Calculated values of density and maximum zone-centre phonon frequency without LO shift are tabulated for 7 crystals that contain magnesium. The method is AM05 and the program SIESTA.

```json
[
  {"crystal": "MgHg2Te3", "structure": "P3m1", "density (g/cm³)": 6.304, "max. phonon at Γ, no LO shift (cm⁻¹)": 245},
  {"crystal": "MgCd3Te2Se2", "structure": "P3m1", "density (g/cm³)": 5.126, "max. phonon at Γ, no LO shift (cm⁻¹)": 249},
  {"crystal": "Mg3PbSe2S2", "structure": "Cmmm", "density (g/cm³)": 4.799, "max. phonon at Γ, no LO shift (cm⁻¹)": 292},
  {"crystal": "MgCuO2", "structure": "P-6m2", "density (g/cm³)": 4.532, "max. phonon at Γ, no LO shift (cm⁻¹)": 526},
  {"crystal": "MgGeN2", "structure": "P3m1", "density (g/cm³)": 4.227, "max. phonon at Γ, no LO shift (cm⁻¹)": 803},
  {"crystal": "MgSiSb2", "structure": "P3m1", "density (g/cm³)": 3.934, "max. phonon at Γ, no LO shift (cm⁻¹)": 352},
  {"crystal": "MgSiP2", "structure": "P3m1", "density (g/cm³)": 2.196, "max. phonon at Γ, no LO shift (cm⁻¹)": 539}
]
```

The density tends to fall as the maximum zone-centre phonon frequency without LO shift rises. The tendency does not hold for MgCuO2 and MgSiSb2. Although MgCuO2 has the higher maximum zone-centre phonon frequency without LO shift of the two (526 cm⁻¹, 352 cm⁻¹), its density of 4.532 g/cm³ is higher than the 3.934 g/cm³ of MgSiSb2. Of all the entries, MgHg2Te3 has the highest density, at 6.304 g/cm³. The lowest is that of MgSiP2, at 2.196 g/cm³.